Crystals that contain zirconium: density, mean nearest-neighbour distance and formation energy

This table gives calculated values of density, mean nearest-neighbour distance and formation energy for 14 crystals that contain zirconium. The calculations were done with PET-OMat-S in UPET 0.3.1. Unlike the other columns, the mean atomic mass is simply worked out from the formula of each crystal.

| crystal | mean atomic mass (u) | density (g/cm³) | mean nearest-neighbour distance (Å) | formation energy (eV/atom) |
|---|---|---|---|---|
| Li4ZrTi3 (I4mm) | 33 | 2.810 | 2.86 | 0.10 |
| MgZr (R-3m) | 58 | 4.248 | 3.09 | 0.07 |
| MgZrN2 (R-3m) | 36 | 5.129 | 2.25 | -1.44 |
| ZrTi3N4 (Cmmm) | 36 | 5.868 | 2.15 | -1.75 |
| ZrAsP (Pmc2_1) | 66 | 6.029 | 2.67 | -0.88 |
| LiZr2InNi (Cmmm) | 73 | 6.472 | 2.64 | -0.21 |
| ZrCo6Si6 (P6/mmm) | 47 | 6.498 | 2.37 | -0.60 |
| Zr4Ti4Cu3Ag (I4mm) | 71 | 6.577 | 2.77 | -0.05 |
| Zr4Nb2C3N3 (P-3m1) | 52 | 7.184 | 2.28 | -1.21 |
| Zr2InCdNi (Cmmm) | 94 | 7.780 | 2.69 | -0.31 |
| ZrNb5N6 (P-3m1) | 53 | 7.891 | 2.23 | -1.06 |
| ZrCu4Pd3 (Im-3m) | 83 | 9.615 | 2.65 | -0.15 |
| Zr2Hf3CrN6 (P2/m) | 71 | 10.384 | 2.21 | -1.56 |
| ZrTa2C3 (Cmcm) | 82 | 11.527 | 2.25 | -0.76 |

There is a tendency here: the larger the mean nearest-neighbour distance, the higher the formation energy. It does not hold for every pair. Compare ZrAsP with LiZr2InNi. Although ZrAsP has the larger mean nearest-neighbour distance of the two (2.67 Å and 2.64 Å), its formation energy of -0.88 eV/atom is lower than the -0.21 eV/atom of LiZr2InNi. Of the crystals in the table, MgZr has the largest mean nearest-neighbour distance, at 3.09 Å, and ZrTi3N4 has the smallest, at 2.15 Å.